# Calculated defect formation energy, gap between filled and empty levels and maximum shift of a host atom of point defects in crystals that contain magnesium

We calculate the defect formation energy, gap between filled and empty levels and maximum shift of a host atom of 11 point defects in crystals that contain magnesium with PBE in the unnamed code, and the table below gives the results.

```json
[
  {"crystal": "MgO", "crystal structure": "wurtzite", "defect": "O vacancy, cell of 47 atoms", "defect formation energy (eV)": 6.1, "gap between filled and empty levels (eV)": 1.952, "max. shift of a host atom (Å)": 0.04},
  {"crystal": "MgCdS2", "crystal structure": "P3m1", "defect": "O interstitial, cell of 37 atoms", "defect formation energy (eV)": -0.6, "gap between filled and empty levels (eV)": 1.908, "max. shift of a host atom (Å)": 0.68},
  {"crystal": "MgCdSeS", "crystal structure": "P3m1", "defect": "S-on-Se antisite, cell of 36 atoms", "defect formation energy (eV)": -0.2, "gap between filled and empty levels (eV)": 1.405, "max. shift of a host atom (Å)": 0.12},
  {"crystal": "MgCdSe2", "crystal structure": "P3m1", "defect": "Se-on-Mg antisite, cell of 36 atoms", "defect formation energy (eV)": 4.1, "gap between filled and empty levels (eV)": 0.826, "max. shift of a host atom (Å)": 0.17},
  {"crystal": "MgZn4O5", "crystal structure": "R3m", "defect": "O vacancy (site 1 of 5), cell of 29 atoms", "defect formation energy (eV)": 4.2, "gap between filled and empty levels (eV)": 0.748, "max. shift of a host atom (Å)": 0.17},
  {"crystal": "Mg2TiO4", "crystal structure": "spinel", "defect": "Mg-on-Ti antisite, cell of 28 atoms", "defect formation energy (eV)": 7.0, "gap between filled and empty levels (eV)": 0.049, "max. shift of a host atom (Å)": 0.15},
  {"crystal": "Mg3AlGaO6", "crystal structure": "R3m", "defect": "Al interstitial, cell of 45 atoms", "defect formation energy (eV)": 2.2, "gap between filled and empty levels (eV)": 0.000, "max. shift of a host atom (Å)": 1.33},
  {"crystal": "La3Mg3Ga2Tl", "crystal structure": "P3", "defect": "Ga vacancy (next to 3 La and 6 Mg), cell of 26 atoms", "defect formation energy (eV)": 2.1, "gap between filled and empty levels (eV)": 0.000, "max. shift of a host atom (Å)": 0.06},
  {"crystal": "MgZn2CdTe4", "crystal structure": "P-4m2", "defect": "Mg vacancy, cell of 31 atoms", "defect formation energy (eV)": 3.4, "gap between filled and empty levels (eV)": 0.000, "max. shift of a host atom (Å)": 0.16},
  {"crystal": "MgZn3Cd2O6", "crystal structure": "C2", "defect": "Zn vacancy (site 1 of 2), cell of 35 atoms", "defect formation energy (eV)": 5.4, "gap between filled and empty levels (eV)": 0.000, "max. shift of a host atom (Å)": 0.41},
  {"crystal": "MgZnSeS", "crystal structure": "P3m1", "defect": "Zn vacancy (next to 3 S and 1 Se), cell of 47 atoms", "defect formation energy (eV)": 4.0, "gap between filled and empty levels (eV)": 0.000, "max. shift of a host atom (Å)": 0.29}
]
```

- We find no clear link between defect formation energy and maximum shift of a host atom here.
- For the remaining crystals the mean defect formation energy is 4.3 eV, while for the 3 that contain sulfur it is 1.1 eV.
- The O interstitial in MgCdS2 gives the lowest defect formation energy we find in this table, −0.6 eV, while the Mg-on-Ti antisite in Mg2TiO4 gives the highest defect formation energy, 7.0 eV.